I ran WC calculations in SIESTA 5.4.2 on 13 crystals that contain palladium, and the table below collects their mean nearest-neighbour distance and formation energy. The column for mean atomic mass is derived from each formula, not computed.

```
crystal            mean nearest-neighbour distance (Å)  mean atomic mass (u)  formation energy (eV/atom)
PdSi2 (I4/mcm)                                    2.46                 54.20                      -0.179
PdS2 (Pbca)                                       2.19                 56.85                      -0.377
ZrTiPd2Si4 (Pm)                                   2.48                 58.03                      -0.565
Ni2Pd2SiGe (P4mm)                                 2.35                 71.82                      -0.567
AlCuAgPd (F-43m)                                  2.64                 76.20                      -0.332
PdGe (Pnma)                                       2.51                 89.53                      -0.476
Ni3Pd3Sn2 (Pm)                                    2.64                 91.59                      -0.266
PdPb3O4 (I4/mmm)                                  2.24                 99.00                      -0.824
Zn2PdPt (Pmmm)                                    2.64                108.06                      -0.573
Cd2Pd (I4/mcm)                                    2.76                110.41                      -0.280
Ag2AuPd3 (Amm2)                                   2.79                122.00                      -0.038
AuPdSn8 (C222)                                    2.82                125.31                      -0.196
Pd2Pt (Cmcm)                                      2.74                135.97                      -0.023
```

The mean nearest-neighbour distance is largest for AuPdSn8 and smallest for PdS2, at 2.82 Å and 2.19 Å respectively. I see a tendency for a larger mean nearest-neighbour distance to go with a higher mean atomic mass. It is not without exceptions. ZrTiPd2Si4 and PdPb3O4 do not fit the tendency. With 2.48 Å against 2.24 Å, ZrTiPd2Si4 has the larger mean nearest-neighbour distance, while its mean atomic mass of 58.03 u is lower than the 99.00 u of PdPb3O4. I find another exception in Ag2AuPd3 and Pd2Pt: Ag2AuPd3 has the larger mean nearest-neighbour distance of the two (2.79 Å versus 2.74 Å) and still shows a lower mean atomic mass (122.00 u versus 135.97 u).